The table contains 7 crystals of space group Pm-3m together with their densities of states near the Fermi level, which were calculated with PBEsol in FLEUR. Before these calculations, all structures had been relaxed with PBE. The mean atomic mass in the table was not a result of the calculations but followed directly from the formula of each crystal.

| crystal | mean atomic mass (u) | DOS within 0.2 eV of the Fermi level (states/eV per atom) |
|---|---|---|
| Co3PbC | 79 | 0.8 |
| ZnFe3C | 49 | 0.7 |
| Yb3SnO | 131 | 0.7 |
| TaMo3C4 | 65 | 0.6 |
| TaNb3C4 | 63 | 0.4 |
| Ti3TaC4 | 47 | 0.2 |
| Y3TiN4 | 46 | 0.2 |

Crystals with a higher density of states near the Fermi level tended to have a higher mean atomic mass as well. The trend was broken by ZnFe3C and TaMo3C4: although the density of states near the Fermi level of ZnFe3C (0.7 states/eV per atom) was higher than that of TaMo3C4 (0.6 states/eV per atom), its mean atomic mass (49 u) was lower than that of TaMo3C4 (65 u).